Crystals of space group P-4m2: density and volume per atom

We calculated the density and volume per atom for 18 crystals of space group P-4m2, using PBE in VASP, and collected the results in the table that follows. The mean atomic mass column is different from the others, since it comes straight from the formula rather than from any calculation.

```
crystal    mean atomic mass (u)  density (g/cm³)  volume per atom (Å³)
CoH4                         13              4.5                   4.7
Be2H3Br                      17              3.0                   9.3
InH2F3                       29              5.1                   9.4
Si2N                         23              2.9                  13.5
Mg2Ge3N                      47              4.6                  16.8
Mg2SO                        24              2.4                  16.9
Be3Se4                       49              4.3                  19.0
Lu2YF3                       83              6.8                  20.3
AlAs2                        59              4.7                  21.0
In2BAs3                      78              6.0                  21.4
Ga3AsP2                      58              4.4                  21.8
Ca3Zr2N                      53              3.6                  24.1
ZnCdSe2                      84              5.2                  26.6
AlIn3As4                     84              5.0                  28.0
Zn2CdSeS2                    64              3.7                  29.0
Na3H2                        14              0.8                  29.4
BeTe6                       111              5.9                  31.4
I                           127              3.0                  70.6
```

Looking across the table, a higher mean atomic mass tends to come with a larger volume per atom. Compare Lu2YF3 with Na3H2. The mean atomic mass is higher for Lu2YF3 (83 u against 14 u), but the volume per atom of Lu2YF3 is smaller (20.3 Å³ against 29.4 Å³). Of the crystals here, 4 contain hydrogen. Their mean volume per atom is 13.2 Å³, against 25.7 Å³ for the others.

Keep in mind that PBE usually overestimates volumes slightly, so the densities it gives are slightly too low.